The table below lists the formation energy and band gap of 9 crystals of space group P2, calculated with r2SCAN in GPAW. Unlike the other columns, the mean atomic mass is not a result of the calculations but is obtained from the formula of each crystal.

\begin{tabular}{lrrr}
\hline
crystal & mean atomic mass (u) & formation energy (eV/atom) & band gap (eV) \\
\hline
Ti3WSi5Ge3 & 57.15 & -0.36 & 0.000 \\
ZrMoSi4 & 49.92 & -0.44 & 0.000 \\
Si4GeSn3 & 67.64 & 0.14 & 0.000 \\
ZrTiTa4Si12 & 66.66 & -0.48 & 0.000 \\
HfTiTa2Si8 & 67.74 & -0.46 & 0.000 \\
AgAu2PdSn16 & 125.38 & 0.02 & 0.000 \\
TaAl2BiO8 & 47.66 & -2.52 & 2.189 \\
Hf2N2O & 80.20 & -2.37 & 2.452 \\
GeSnO4 & 42.56 & -1.58 & 2.701 \\
\hline
\end{tabular}

Crystals with a larger band gap tend to have a lower formation energy, although the trend is not without exceptions. GeSnO4 and TaAl2BiO8 go against this tendency. GeSnO4 has the larger band gap of the two (2.701 eV against 2.189 eV). Yet its formation energy is higher: -1.58 eV/atom against -2.52 eV/atom. The highest formation energy in the table belongs to Si4GeSn3, with 0.14 eV/atom. At the other end of the range lies TaAl2BiO8, with -2.52 eV/atom.